### Crystals of space group P3m1 that contain sulfur and their calculated elastic constant C12, elastic constant C11 and Young's modulus

Calculations with PET-MAD-S 1.6+D3(BJ) in UPET yielded the elastic constant C12, elastic constant C11 and Young's modulus of 18 crystals of space group P3m1 that contain sulfur, which are listed below.

<table>
<tr><th>crystal</th><th>C12 (GPa)</th><th>C11 (GPa)</th><th>Young's modulus (GPa)</th></tr>
<tr><td>Zn3CdS4</td><td>55</td><td>107.15</td><td>70</td></tr>
<tr><td>Zn3BeS4</td><td>59</td><td>132.25</td><td>100</td></tr>
<tr><td>Sb2Te2S</td><td>23</td><td>76.03</td><td>51</td></tr>
<tr><td>Cd2TeS</td><td>39</td><td>69.71</td><td>39</td></tr>
<tr><td>HfSn3SeS7</td><td>40</td><td>128.51</td><td>53</td></tr>
<tr><td>Be3CdSeS3</td><td>49</td><td>131.77</td><td>106</td></tr>
<tr><td>Mg2Cd4TeS5</td><td>45</td><td>83.63</td><td>45</td></tr>
<tr><td>TiSn3Se4S4</td><td>38</td><td>119.13</td><td>53</td></tr>
<tr><td>TiSn4Se2S8</td><td>39</td><td>127.27</td><td>56</td></tr>
<tr><td>Zr3TiSe4S4</td><td>22</td><td>122.37</td><td>59</td></tr>
<tr><td>Sn4Te3SeS4</td><td>38</td><td>83.96</td><td>38</td></tr>
<tr><td>Ga8Se7S</td><td>28</td><td>101.85</td><td>51</td></tr>
<tr><td>Al3Ga5S8</td><td>39</td><td>121.03</td><td>54</td></tr>
<tr><td>Al8Te2Se3S3</td><td>26</td><td>94.91</td><td>41</td></tr>
<tr><td>MgZnHgS3</td><td>52</td><td>89.75</td><td>54</td></tr>
<tr><td>Zn2TeS</td><td>43</td><td>98.81</td><td>73</td></tr>
<tr><td>Zn2Cd4TeS5</td><td>47</td><td>88.70</td><td>49</td></tr>
<tr><td>Hg2TeS</td><td>39</td><td>63.47</td><td>36</td></tr>
</table>

Of all entries, Be3CdSeS3 shows the highest Young's modulus, 106 GPa, and Hg2TeS the lowest, 36 GPa. The Young's modulus tends to be higher where the elastic constant C11 is higher, although the trend is not strict. An exception is HfSn3SeS7: its elastic constant C11 (128.51 GPa) is higher than that of Zn2TeS (98.81 GPa), yet its Young's modulus (53 GPa) is lower than that of Zn2TeS (73 GPa). Averaged over the 8 crystals that contain tellurium, the Young's modulus is 46 GPa, and over the others 66 GPa. In the series Zn2TeS 73 GPa, Cd2TeS 39 GPa, Hg2TeS 36 GPa, the Young's modulus decreases consistently as one element moves down its group.